Using MACE-MPA-0 in MACE 0.3.16, we computed the distance to the site's neighbours, change in volume per atom and substitution energy of 9 copper-doped crystals that contain selenium. The table summarizes what came out.

| crystal | crystal structure | defect | mean distance to neighbours (Å) | change in volume (%) | substitution energy (eV) |
|---|---|---|---|---|---|
| Mg3Zn3Se5O | R3 | Cu-doped, cell of 24 atoms | 1.982 | −1.2 | 3.0 |
| MgZn5Se3S3 | P3m1 | Cu-doped, cell of 36 atoms | 2.404 | −0.2 | 1.2 |
| Zn4SeS3 | R3m | Cu-doped, cell of 32 atoms | 2.336 | 0.0 | 1.3 |
| PdSe2 | Pa-3 | Cu-doped, cell of 24 atoms | 2.621 | −0.4 | 0.5 |
| ZnCdSeS | P3m1 | Cu-doped, cell of 36 atoms | 2.440 | 0.1 | 1.4 |
| PdSe | P4_2/m | Cu-doped, cell of 32 atoms | 2.466 | −0.4 | 0.6 |
| Mn2ZnSe4 | I4_1/amd | Cu-doped, cell of 28 atoms | 2.425 | −1.7 | 0.6 |
| ZnSe | zinc blende | Cu-doped, cell of 32 atoms | 2.447 | 0.0 | 1.1 |
| Cd6Se5S | R3 | Cu-doped, cell of 24 atoms | 2.462 | −2.6 | 1.1 |

Of the crystals listed, Cu-doped Mg3Zn3Se5O has the highest substitution energy (3.0 eV) and Cu-doped PdSe2 has the lowest substitution energy (0.5 eV). In most rows, a higher substitution energy is paired with a smaller distance to the site's neighbours. Treat this as a tendency, not a rule.

Cu-doped ZnCdSeS and Cu-doped MgZn5Se3S3 go against this tendency. The substitution energy of Cu-doped ZnCdSeS (1.4 eV) is higher than that of Cu-doped MgZn5Se3S3 (1.2 eV), yet its distance to the site's neighbours (2.440 Å) is larger than the distance to the site's neighbours of Cu-doped MgZn5Se3S3 (2.404 Å). Splitting the table by whether the crystals contain zinc gives a mean substitution energy of 1.4 eV for those 6 crystals and 0.7 eV for the rest. Each defect is taken as neutral, and its energy is given for exchange of atoms with the pure elements.